For 14 phosphorus-doped crystals we calculated the change in volume per atom, substitution energy and distance to the site's neighbours with MACE-MPA-0, using MACE 0.3.16, and collected the results in the table below.

```
crystal      crystal structure                                                                defect  change in volume (%)  substitution energy (eV)  mean distance to neighbours (Å)
GeO2                  P4_2/mnm                                             P-doped, cell of 24 atoms                 9.232                       7.2                           2.1852
TiO2                      Pbcn                                             P-doped, cell of 24 atoms                 7.279                       6.4                           2.1886
AlAgO2                  Pna2_1                                             P-doped, cell of 32 atoms                 3.418                       4.4                           2.3603
K5Te3                     I4/m                                             P-doped, cell of 32 atoms                −0.875                       2.9                           3.6108
Nb4CN2                   I-4m2                                             P-doped, cell of 35 atoms                 2.144                       1.8                           2.3773
CdS                   wurtzite  P-doped, +0.75% biaxial strain in the (0001) plane, cell of 36 atoms                 0.207                       1.4                           2.5018
Ti5C2N3                   C2/m                                             P-doped, cell of 30 atoms                 2.852                       1.2                           2.3014
Zn2Cd2TeSe3               Pmm2                                             P-doped, cell of 32 atoms                −0.910                       1.1                           2.4146
Si3GeC2                  I-4m2                                             P-doped, cell of 30 atoms                 3.820                       1.0                           2.2449
CdTe               zinc blende                                             P-doped, cell of 32 atoms                −2.350                       0.8                           2.5297
BeTe               zinc blende                                             P-doped, cell of 54 atoms                −0.853                       0.4                           2.2050
Si5Sn                     P3m1                                             P-doped, cell of 24 atoms                −0.295                       0.1                           2.4790
SiGe3                    P-4m2                                             P-doped, cell of 32 atoms                −0.564                      −0.1                           2.4070
FeReAs                   P-62m                                             P-doped, cell of 27 atoms                −1.022                      −1.7                           2.1730
```

P-doped GeO2 has the largest change in volume per atom in the table, at 9.232 %. The smallest change in volume per atom belongs to P-doped CdTe, at −2.350 %. As a rule, the change in volume per atom is larger where the substitution energy is higher. This is a tendency, not a strict law.

Compare P-doped K5Te3 with P-doped Si3GeC2. Although P-doped K5Te3 has the higher substitution energy (2.9 eV, against 1.0 eV), its change in volume per atom of −0.875 % is smaller than the 3.820 % of P-doped Si3GeC2. P-doped Zn2Cd2TeSe3 and P-doped Si5Sn also go against the tendency. The substitution energy of P-doped Zn2Cd2TeSe3 is 1.1 eV and that of P-doped Si5Sn is 0.1 eV, while their changes in volume per atom are −0.910 % and −0.295 %, so the change in volume per atom of P-doped Zn2Cd2TeSe3 is smaller. The 3 crystals that contain oxygen have a mean change in volume per atom of 6.643 %. The others have a mean of 0.196 %.